This table lists the surface energy, ionisation energy, electron affinity and minimum direct gap of 7 films that contain carbon. The values were calculated with HSE06 in the unnamed plane-wave code.

| crystal | crystal structure | film | surface energy (J/m²) | ionisation energy (eV) | electron affinity (eV) | minimum direct gap (eV) |
|---|---|---|---|---|---|---|
| Hf2CN4(11-20) | P-3m1 | 7.0 Å | 1.4 | 5.7 | 2.56 | 3.16 |
| ZnCN2(110) | I-42d | 9.3 Å | 0.3 | 6.9 | 2.35 | 4.92 |
| HC2N3(110) | Cmc2_1 | 11.6 Å | 0.4 | 7.4 | 2.96 | 4.79 |
| MgCN2(11-20) | P6_3/mmc | 8.1 Å | 0.7 | 5.9 | 1.64 | 4.34 |
| Mg2C(111) | antifluorite | 9.4 Å | 1.0 | 3.2 | 1.99 | 1.24 |
| CdCN2(11-20) | R-3m | 12.3 Å | 0.4 | 5.6 | 2.24 | 3.35 |
| SrB2C2(101) | I4/mcm | 8.9 Å | 1.3 | 4.0 | 2.87 | 1.09 |

The minimum direct gap and the ionisation energy seem to rise together. There may be exceptions to this. One exception can be seen when ZnCN2(110) is compared with HC2N3(110). ZnCN2(110) has the larger minimum direct gap, 4.92 eV against 4.79 eV. But its ionisation energy is lower, 6.9 eV against 7.4 eV. The ionisation energy ranges from 3.2 eV for Mg2C(111) to 7.4 eV for HC2N3(110).